# Calculated substitution energy and change in volume per atom for point defects in crystals that contain lutetium

All values in the table are calculated results: the substitution energy and change in volume per atom of 9 point defects in crystals that contain lutetium, obtained with PBE in VASP.

```
crystal     crystal structure                      defect  substitution energy (eV)  change in volume (%)
LuAl2BiO6                  R3  Sc-doped, cell of 40 atoms                     −5.50                −1.427
LuScSi2O7                  C2   F-doped, cell of 33 atoms                      2.48                 2.416
LuSc2N3                  Immm  Sn-doped, cell of 30 atoms                      4.54                −0.937
LuInCu2               Heusler  Zn-doped, cell of 32 atoms                      0.43                −0.983
CaLu2S4                spinel  Zn-doped, cell of 28 atoms                      2.79                −3.104
LuFe2             cubic Laves  Mn-doped, cell of 24 atoms                      0.32                −0.367
LuY2ScO6                 P3m1  Mg-doped, cell of 40 atoms                      4.67                −0.202
LuInAu2               Heusler  Cd-doped, cell of 32 atoms                      0.05                −0.136
Lu2AgIrBi2                R3m  Co-doped, cell of 24 atoms                      0.91                −1.326
```

Looking at the change in volume per atom, the two ends are F-doped LuScSi2O7 (2.416 %) and Zn-doped CaLu2S4 (−3.104 %). In this table we could not see any clear relation between the change in volume per atom and the substitution energy. We split the table into the 3 crystals that contain scandium and the others. The mean change in volume per atom is 0.426 % for the first group and −1.224 % for the second. We consider neutral defects only, with energies taken relative to the pure elements as the source and sink of atoms.